## Point defects in crystals that contain copper: distance to the site's neighbours and change in volume per atom

With UPET, the distance to the site's neighbours and change in volume per atom were computed at the PET-OMAD-S level for 13 point defects in crystals that contain copper, which are collected in the following table.

| crystal | crystal structure | defect | mean distance to neighbours (Å) | change in volume (%) |
|---|---|---|---|---|
| Cu2S3O12 | R-3 | Ni-doped, cell of 34 atoms | 1.898 | -2.19 |
| ScInCu2O4 | P-3m1 | Sn-doped, cell of 32 atoms | 2.122 | 1.20 |
| MgCu2O3 | Pmmn | 8.33% F | 2.157 | 2.18 |
| CaCuP | P6_3/mmc | 25% Ge | 2.312 | 3.36 |
| Al2CuAgTe4 | I-4 | S-doped, cell of 32 atoms | 2.364 | -2.39 |
| CdCu2GeTe4 | I-42m | As-doped, cell of 32 atoms | 2.424 | -1.68 |
| LuCu5 | F-43m | Zn-doped, cell of 24 atoms | 2.444 | 0.60 |
| Cu3SbSe4 | I-42m | Hf-doped, cell of 32 atoms | 2.529 | -0.72 |
| Cu2TeSe | P3m1 | 11.1% Cl | 2.584 | 0.31 |
| Al3Cu2Ir | Cmmm | Zn-doped, cell of 24 atoms | 2.744 | -0.25 |
| CuAu5Sn6 | P-3m1 | 20% Pd | 2.755 | -2.54 |
| Al4NiCu3 | P4/mmm | 25% In | 2.885 | 6.55 |
| KCu4Se3 | P4/mmm | Cs-doped, cell of 32 atoms | 3.493 | 2.19 |

- The distance to the site's neighbours and the change in volume per atom appear to be unrelated for the crystals listed here.
- Averaged over the 3 crystals that contain tellurium, the change in volume per atom is -1.25 %. For the other crystals the average is 1.04 %.
- Of all entries, Al4NiCu3 with 25% In has the largest change in volume per atom, at 6.55 %, and CuAu5Sn6 with 20% Pd the smallest, at -2.54 %.